## Calculated formation energy, density of states near the Fermi level and density, crystals of space group C2/m that contain carbon

Below: formation energy, density of states near the Fermi level and density for 10 crystals of space group C2/m that contain carbon, as calculated with PBEsol in the unnamed plane-wave code. The column for mean atomic mass came from the chemical formula alone, not from any calculation.

| crystal | formation energy (eV/atom) | DOS within 0.2 eV of the Fermi level (states/eV per atom) | mean atomic mass (u) | density (g/cm³) |
|---|---|---|---|---|
| HfTa4C5 | -0.768 | 0.28 | 96.2 | 14.32 |
| ZrTa4C5 | -0.756 | 0.28 | 87.5 | 12.93 |
| HfTa2NbC4 | -0.775 | 0.30 | 85.2 | 12.58 |
| Ta2Nb3C5 | -0.660 | 0.33 | 70.1 | 10.59 |
| TaV2MoC4 | -0.409 | 0.45 | 53.4 | 9.15 |
| Zr4CN3 | -1.610 | 0.28 | 52.4 | 7.23 |
| TiNbCN | -1.206 | 0.35 | 41.7 | 6.77 |
| V2GeC | -0.501 | 0.86 | 46.6 | 6.57 |
| Ge3C | 0.481 | 0.32 | 57.5 | 5.78 |
| SiGeC | 0.361 | 0.09 | 37.6 | 4.39 |

In most cases, a crystal with a higher density also showed a higher mean atomic mass. Against this tendency, the mean atomic mass of Zr4CN3 (52.4 u) was lower than that of Ge3C (57.5 u), even though Zr4CN3 had the higher density (7.23 g/cm³ against 5.78 g/cm³).

Why Ge3C was less dense than Zr4CN3 despite heavier atoms: each atom took up more room (16.5 Å³ against 12.0 Å³). With density equal to mean atomic mass over volume per atom, this was the full explanation. The mean density was 11.91 g/cm³ among the 5 crystals that contain tantalum and 6.15 g/cm³ among the rest.